**Point defects in crystals that contain cadmium: distance to the site's neighbours and change in volume per atom**

We ran PET-MAD-S 1.6 calculations in UPET for 10 point defects in crystals that contain cadmium, and the table gives their distance to the site's neighbours and change in volume per atom.

```
crystal     crystal structure                      defect  mean distance to neighbours (Å)  change in volume (%)
AlInCdO4                 Imma  Sb-doped, cell of 28 atoms                            2.142                  0.22
Cd                        hcp                    6.25% Al                            2.929                 -1.60
CdPd5As                P4/mmm                      20% Zn                            2.818                 -0.11
ZnCd2Se3                 P3m1  Mg-doped, cell of 36 atoms                            2.612                  0.74
Li4In2CdPd                R3m  Au-doped, cell of 32 atoms                            2.996                 -1.30
ZnAl4CdO8               F-43m                      25% Ge                            2.076                  5.32
Nb2Cd3P4                P-43m  Mg-doped, cell of 36 atoms                            2.513                 -0.20
Mg2Cd3Te5                 R3m  Li-doped, cell of 30 atoms                            2.749                 -0.79
ZnCd3SeS3                Pmm2   P-doped, cell of 32 atoms                            2.431                  0.38
SrCd2AsP                 P4mm                    12.5% Ag                            2.868                 -1.05
```

Au-doped Li4In2CdPd tops the table in distance to the site's neighbours with 2.996 Å, while ZnAl4CdO8 with 25% Ge comes last with 2.076 Å. The change in volume per atom and the distance to the site's neighbours tend to move in opposite directions: a larger change in volume per atom usually comes with a smaller distance to the site's neighbours. Mg-doped ZnCd2Se3 and Sb-doped AlInCdO4 go against this. The change in volume per atom is 0.74 % for Mg-doped ZnCd2Se3 and 0.22 % for Sb-doped AlInCdO4, while the distance to the site's neighbours is 2.612 Å for Mg-doped ZnCd2Se3 and 2.142 Å for Sb-doped AlInCdO4, so Mg-doped ZnCd2Se3 has the larger distance to the site's neighbours despite its larger change in volume per atom. Of the crystals in the table, 3 contain zinc. Their mean distance to the site's neighbours is 2.373 Å, and that of the others is 2.716 Å.